For 18 crystals that contain arsenic, the bulk modulus, estimated Vickers hardness, effective hole mass and Debye temperature were calculated in VASP 6.6.1 with r2SCAN. The results are tabulated here.

| crystal | bulk modulus (GPa) | estimated Vickers hardness (GPa) | hole mass (mₑ) | elastic Debye temperature (K) |
|---|---|---|---|---|
| Ga4SbAs2P (P-42m) | 70.3 | 6.89 | 0.1 | 343.28 |
| Ga4SbAs3 (Pmm2) | 67.4 | 6.62 | 0.1 | 326.14 |
| AlB2As3 (Imm2) | 110.8 | 12.81 | 0.2 | 555.22 |
| Al3GaSbAs2P (Pm) | 72.1 | 6.56 | 0.3 | 380.55 |
| Ga4As3P (P-43m) | 75.9 | 7.52 | 0.1 | 370.08 |
| Al4As3P (P-43m) | 80.1 | 7.08 | 0.3 | 437.08 |
| B4As3P (P-43m) | 149.2 | 21.93 | 0.2 | 767.39 |
| GaAl3As4 (P-43m) | 75.6 | 6.88 | 0.2 | 388.56 |
| Al2InAs3 (Imm2) | 69.9 | 5.92 | 0.2 | 338.64 |
| Al4Sb3As (P-43m) | 59.9 | 5.27 | 0.2 | 318.76 |
| GaBAs2 (P-4m2) | 99.5 | 11.07 | 0.2 | 465.98 |
| Al2Ga2SbAs3 (Cmm2) | 68.1 | 6.33 | 0.2 | 344.04 |
| Ga4AsP3 (I-42m) | 84.4 | 8.36 | 0.2 | 422.62 |
| GaAlAs2 (R3m) | 74.3 | 6.93 | 0.2 | 372.51 |
| Al3SbAsP (Cm) | 72.4 | 6.39 | 0.3 | 395.31 |
| GaAlAs2 (P-4m2) | 74.6 | 6.94 | 0.2 | 374.94 |
| In6SbAsP4 (C222) | 61.2 | 4.66 | 0.1 | 271.33 |
| B4AsP3 (P-43m) | 163.2 | 24.82 | 0.3 | 957.46 |

A higher estimated Vickers hardness mostly goes with a higher bulk modulus in this table. Ga4SbAs2P runs against this: its estimated Vickers hardness is higher than that of Al3SbAsP (6.89 GPa against 6.39 GPa), yet its bulk modulus is lower (70.3 GPa against 72.4 GPa). Along B4As3P 21.93 GPa, Al4As3P 7.08 GPa, Ga4As3P 7.52 GPa, one element moves down its group, and the estimated Vickers hardness goes up at some steps and down at others. Of the listed crystals, 4 contain boron. Their mean estimated Vickers hardness is 17.66 GPa, against 6.60 GPa for the remainder.